Work function and density of states near the Fermi level of sheets that contain selenium

For 10 sheets that contain selenium, we calculated work function and density of states near the Fermi level with PBE in GPAW. The results are in the table. All crystal structures had been relaxed with PBE+D3(BJ) before these calculations.

<table>
<tr><th>crystal</th><th>form</th><th>work function (eV)</th><th>DOS within 0.2 eV of the Fermi level (states/eV per atom)</th></tr>
<tr><td>TiSnSe3S</td><td>2 layers</td><td>5.696</td><td>0.22</td></tr>
<tr><td>TiSbTe2Se2</td><td>2 layers</td><td>5.110</td><td>0.35</td></tr>
<tr><td>TiSnSe4</td><td>2 layers</td><td>5.635</td><td>0.22</td></tr>
<tr><td>TaSn2SeS5</td><td>2 layers</td><td>5.713</td><td>0.20</td></tr>
<tr><td>ReMoSe4</td><td>single layer</td><td>4.282</td><td>0.42</td></tr>
<tr><td>HfNbSe4</td><td>2 layers</td><td>5.036</td><td>0.43</td></tr>
<tr><td>TaSnSeS3</td><td>2 layers</td><td>5.422</td><td>0.39</td></tr>
<tr><td>TiSe2</td><td>3 layers</td><td>5.363</td><td>0.29</td></tr>
<tr><td>VSe2</td><td>2 layers</td><td>4.969</td><td>0.71</td></tr>
<tr><td>TaWSe4</td><td>2 layers</td><td>5.344</td><td>0.56</td></tr>
</table>

The density of states near the Fermi level and the work function mostly run against each other: a higher density of states near the Fermi level usually means a smaller work function. Compare TaWSe4 and ReMoSe4. TaWSe4 has a higher density of states near the Fermi level (0.56 states/eV per atom, against 0.42 states/eV per atom for ReMoSe4), but a larger work function (5.344 eV, against 4.282 eV). Crystals that contain tin (4 of them) average 5.617 eV in work function, the rest 5.017 eV. Of all crystals here, TaSn2SeS5 has the largest work function (5.713 eV) and ReMoSe4 the smallest work function (4.282 eV).